Tabulated effective electron mass and minimum direct gap for crystals of three elements

Here we turn to 6 crystals of three elements. Their effective electron mass and minimum direct gap, as listed in the table, come from calculations with revPBE performed in GPAW. The crystal structures had been relaxed beforehand with PBEsol. The mean atomic mass is not a calculated result. It follows directly from the chemical formula.

```
crystal  structure  electron mass (mₑ)  mean atomic mass (u)  minimum direct gap (eV)
Al3AsP2       P3m1               0.323                  36.3                      2.5
LaScO3        P3m1               1.072                  46.4                      3.9
TlBiBr4       Cmmm               0.393                 122.2                      1.2
HfSO         P2_13               0.920                  75.5                      3.6
SrClF       P4/nmm               0.567                  47.4                      6.1
PbClF       P4/nmm               0.429                  87.2                      3.6
```

Broadly speaking, minimum direct gap and effective electron mass move together: the crystals whose minimum direct gap is larger mostly show a larger effective electron mass. Counter to this trend, the minimum direct gap of Al3AsP2 (2.5 eV) is larger than that of TlBiBr4 (1.2 eV), and yet the effective electron mass of Al3AsP2 (0.323 mₑ) is smaller than that of TlBiBr4 (0.393 mₑ). The largest minimum direct gap in the table, 6.1 eV, belongs to SrClF, whereas TlBiBr4 has the smallest, 1.2 eV.